### Films that contain oxygen and their calculated ionisation energy, band gap and electron affinity

This table covers 7 films that contain oxygen. For each crystal it gives the ionisation energy, band gap and electron affinity. The values come from calculations with rSCAN, run in VASP 6.6.1. Before these calculations, the structures were relaxed with another method. That method was r2SCAN.

| crystal | crystal structure | film | ionisation energy (eV) | band gap (eV) | electron affinity (eV) |
|---|---|---|---|---|---|
| GeO2(001) | P4_12_12 | 9.0 Å | 8.4 | 2.7 | 5.7 |
| CdO(110) | zinc blende | 7.2 Å | 5.9 | 0.9 | 5.1 |
| ZrSO(100) | P4/nmm | 9.0 Å | 6.2 | 1.9 | 4.3 |
| HfTiO4(010) | P2_12_12 | 7.6 Å | 6.8 | 2.9 | 3.9 |
| HfO2(100) | Pca2_1 | 7.8 Å | 7.5 | 4.6 | 2.9 |
| BSbO4(100) | I-4 | 4.8 Å | 6.6 | 3.9 | 2.7 |
| LiScO2(001) | P4_12_12 | 9.9 Å | 5.3 | 3.9 | 1.4 |

- Where the band gap is larger, the electron affinity is usually smaller.
- HfO2(100) and LiScO2(001) form an exception. HfO2(100) has the larger band gap of the two, with 4.6 eV against 3.9 eV. Its electron affinity, however, is larger, with 2.9 eV against 1.4 eV.
- The largest band gap belongs to HfO2(100). The smallest band gap belongs to CdO(110).